For 18 crystals that contain silicon, I give the minimum direct gaps below. These are calculated values, obtained with LDA as implemented in FLEUR. The geometries come from an earlier relaxation with PBEsol. Mean atomic masses come from the chemical formulas and are not part of the computed results.

| crystal | structure | mean atomic mass (u) | minimum direct gap (eV) |
|---|---|---|---|
| SiO2 | I4_1/amd | 20 | 6.8 |
| SiO2 | I-42d | 20 | 5.6 |
| SiC | zinc blende | 20 | 4.5 |
| SiC | wurtzite | 20 | 3.9 |
| Si3GeO8 | Cmmm | 24 | 3.8 |
| ZrSi5N8 | F-43m | 25 | 3.4 |
| ZrSiO4 | Cmmm | 31 | 1.3 |
| HfSi5N8 | F-43m | 31 | 3.3 |
| SiTeO4 | Cmmm | 37 | 0.9 |
| CdMoSiO6 | P312 | 37 | 2.1 |
| Si3Ge | P-4m2 | 39 | 0.5 |
| SiSnC2 | P6_3mc | 43 | 2.4 |
| SiGe | I-4m2 | 50 | 0.5 |
| SiGe2 | P3m1 | 58 | 0.5 |
| TiSiPb2O6 | Fm-3m | 59 | 1.8 |
| Si2Ge3Sn | Imm2 | 65 | 0.4 |
| TiPtSi | half-Heusler | 90 | 1.7 |
| ZrPtSi | half-Heusler | 105 | 1.9 |

SiO2 (I4_1/amd) has the largest minimum direct gap here (6.8 eV), while Si2Ge3Sn has the smallest (0.4 eV). I see a tendency for a larger minimum direct gap to go with a lower mean atomic mass. It is not without exceptions. I note an exception in ZrPtSi and Si3Ge. The minimum direct gap is 1.9 eV for ZrPtSi and 0.5 eV for Si3Ge, and the mean atomic mass is 105 u and 39 u, so the mean atomic mass of ZrPtSi is higher. SiSnC2 compared with ZrSiO4 is a further case. Its minimum direct gap is larger (2.4 eV vs. 1.3 eV), and its mean atomic mass is nevertheless higher (43 u vs. 31 u). The crystals that contain germanium, 5 in number, average 1.1 eV in minimum direct gap, while the rest average 3.0 eV.